This table collects calculated ionisation energy, minimum direct gap and electron affinity for 12 films that contain oxygen. The calculations were carried out in VASP with TASK. The crystal structures had already been relaxed with HSE06 before these calculations were done.

| crystal | crystal structure | film | ionisation energy (eV) | minimum direct gap (eV) | electron affinity (eV) |
|---|---|---|---|---|---|
| MgGeO3(10-11) | R-3 | 4.1 Å | 5.31 | 5.070 | 0.5 |
| TiO2(101) | I4_1/amd | 14.0 Å | 7.75 | 3.786 | 4.4 |
| SrGeTeO6(11-20) | P312 | 10.2 Å | 7.07 | 3.197 | 3.9 |
| ScTaO4(110) | P2/c | 3.7 Å | 7.11 | 4.995 | 2.2 |
| HfO2(101) | P4_2/nmc | 14.6 Å | 6.89 | 5.696 | 1.3 |
| SnO2(101) | rutile | 10.7 Å | 7.38 | 1.989 | 5.4 |
| ZrGeO4(101) | I4_1/a | 13.3 Å | 6.20 | 4.834 | 1.4 |
| GaHO2(010) | Pnma | 7.4 Å | 6.82 | 4.395 | 2.4 |
| MgNiO3(0001) | R-3 | 13.5 Å | 6.67 | 1.292 | 5.4 |
| Sr3Al2O6(101) | I4/mmm | 3.7 Å | 4.75 | 4.701 | 0.3 |
| NbAlO4(010) | P2_12_12 | 7.4 Å | 6.56 | 3.391 | 3.2 |
| ZnMoO4(001) | P2/c | 9.7 Å | 8.12 | 4.089 | 4.2 |

There is a general tendency for the minimum direct gap to be smaller where the electron affinity is larger. TiO2(101) and SrGeTeO6(11-20) are a case where the tendency fails, since TiO2(101) has the larger electron affinity (4.4 eV compared with 3.9 eV) but a minimum direct gap that is larger (3.786 eV compared with 3.197 eV). The minimum direct gap is largest for HfO2(101), at 5.696 eV, and smallest for MgNiO3(0001), at 1.292 eV.